## Calculated density, band gap, formation energy and mean nearest-neighbour distance of crystals of space group I-4m2 that contain tellurium

Listed below are 8 crystals of space group I-4m2 that contain tellurium together with their density, band gap, formation energy and mean nearest-neighbour distance, as calculated with PBEsol in GPAW.

| crystal | density (g/cm³) | band gap (eV) | formation energy (eV/atom) | mean nearest-neighbour distance (Å) |
|---|---|---|---|---|
| Cd3TeS2 | 5.335 | 0.509 | −0.524 | 2.58 |
| GaGeSbTe4 | 6.490 | 0.000 | −0.035 | 2.89 |
| KLiZnTe2 | 4.412 | 1.523 | −0.819 | 2.90 |
| GaPbBiTe4 | 7.137 | 0.000 | −0.065 | 2.91 |
| GeSb2Te4 | 6.431 | 0.000 | −0.007 | 2.96 |
| GeBiSbTe4 | 6.934 | 0.000 | −0.026 | 2.98 |
| KLiCdTe2 | 4.577 | 1.353 | −0.824 | 3.01 |
| KLiHgTe2 | 5.550 | 0.585 | −0.740 | 3.03 |

A clear group trend appears in KLiZnTe2 1.523 eV, KLiCdTe2 1.353 eV, KLiHgTe2 0.585 eV, where the band gap decreases step by step as one element moves down its group. The band gap and the formation energy broadly run against each other: where the band gap is larger, the formation energy is usually lower. Compare KLiZnTe2 with KLiCdTe2. Although KLiZnTe2 has the larger band gap (1.523 eV versus 1.353 eV), its formation energy of −0.819 eV/atom is higher than that of KLiCdTe2, which is −0.824 eV/atom. A word of caution is in order. Such calculations do not establish that all of these crystals can be made, and some exist only on paper.